# Density of states near the Fermi level, outward shift of the neighbours, maximum shift of a host atom and defect formation energy computed for point defects in crystals that contain sodium

Below are density of states near the Fermi level, outward shift of the neighbours, maximum shift of a host atom and defect formation energy of 11 point defects in crystals that contain sodium. All values were calculated with PBEsol using VASP 6.6.1.

| crystal | crystal structure | defect | DOS within 0.4 eV of the Fermi level (states/eV per atom) | mean outward shift of neighbours (Å) | max. shift of a host atom (Å) | defect formation energy (eV) |
|---|---|---|---|---|---|---|
| NaFeAs | P4/nmm | Fe vacancy, cell of 23 atoms | 0.610 | -0.1 | 0.130 | 0.8 |
| Na2TiCuS4 | P-6m2 | Cu vacancy, cell of 31 atoms | 0.609 | 0.2 | 0.178 | 0.7 |
| Na2Ti2Sb2O | I4/mmm | Na vacancy, cell of 34 atoms | 0.495 | 0.0 | 0.114 | 1.0 |
| Na2Li4HgPb | P4/mmm | Li-on-Hg antisite, cell of 32 atoms | 0.392 | 0.1 | 0.130 | 1.0 |
| Na3In2Ag | Fd-3m | In vacancy, cell of 23 atoms | 0.387 | 0.0 | 0.130 | 1.0 |
| Na2Au | I4/mcm | Na vacancy, cell of 23 atoms | 0.311 | 0.0 | 0.445 | 0.8 |
| Na2CdPb | F-43m | Pb vacancy, cell of 31 atoms | 0.262 | -0.2 | 0.533 | 1.1 |
| NaAu2 | cubic Laves | Na vacancy, cell of 23 atoms | 0.252 | 0.0 | 0.177 | 1.5 |
| NaCu4S4 | P-3m1 | S-on-Cu antisite (3-fold site), cell of 36 atoms | 0.237 | 0.2 | 0.195 | 1.9 |
| NaAlSi | P4/nmm | Al-on-Na antisite, cell of 24 atoms | 0.213 | 0.0 | 0.093 | 1.3 |
| NaZnSb | P4/nmm | Zn-on-Na antisite, −1.5% biaxial strain in the (001) plane, cell of 24 atoms | 0.192 | 0.0 | 0.089 | 1.8 |

- As a rule, the entries with higher defect formation energies show lower densities of states near the Fermi level.
- Compare the Na vacancy in Na2Ti2Sb2O with the Na vacancy in Na2Au: defect formation energy 1.0 eV and 0.8 eV, density of states near the Fermi level 0.495 states/eV per atom and 0.311 states/eV per atom. Here the higher defect formation energy comes with the higher density of states near the Fermi level.
- Of all entries, the Fe vacancy in NaFeAs reaches the highest density of states near the Fermi level (0.610 states/eV per atom), while the Zn-on-Na antisite in NaZnSb has the lowest (0.192 states/eV per atom).

Defect energies are for neutral defects, with atoms exchanged with the pure elements.